## Crystals that contain mercury: density and mean nearest-neighbour distance

The density and mean nearest-neighbour distance in the following table were computed in UPET 0.3.1 with PET-OMat-S+D3(BJ), for 8 crystals that contain mercury. I added the mean atomic mass for comparison. It comes from the formula, not from the calculations.

| crystal | density (g/cm³) | mean atomic mass (u) | mean nearest-neighbour distance (Å) |
|---|---|---|---|
| CsHgBr3 (P6_3mc) | 5.36 | 114.6 | 3.049 |
| Cd3HgSe3S (R3m) | 5.98 | 100.8 | 2.594 |
| ZnCd8Hg3Se10S2 (P1) | 6.03 | 100.8 | 2.579 |
| CdHgAsBr (R3m) | 6.17 | 117.0 | 2.650 |
| ZnCd2HgTe4 (I-4) | 6.29 | 125.1 | 2.714 |
| ZnHg4Te5 (R3m) | 7.41 | 150.6 | 2.778 |
| HgS (P6_3mc) | 7.44 | 116.3 | 2.562 |
| Hg2TeSe (I-42d) | 7.82 | 151.9 | 2.725 |

The lowest density belongs to CsHgBr3, at 5.36 g/cm³. The highest belongs to Hg2TeSe, at 7.82 g/cm³. As a rule, a higher density goes with a higher mean atomic mass in this table, with some exceptions. This does not hold for HgS and ZnCd2HgTe4. Although HgS has a higher density, 7.44 g/cm³ against 6.29 g/cm³, its mean atomic mass of 116.3 u is lower than the 125.1 u of ZnCd2HgTe4. The larger volume per atom of ZnCd2HgTe4 accounts for its lower density. It is 33.05 Å³, against 25.95 Å³ for HgS, which more than makes up for the heavier atoms of ZnCd2HgTe4.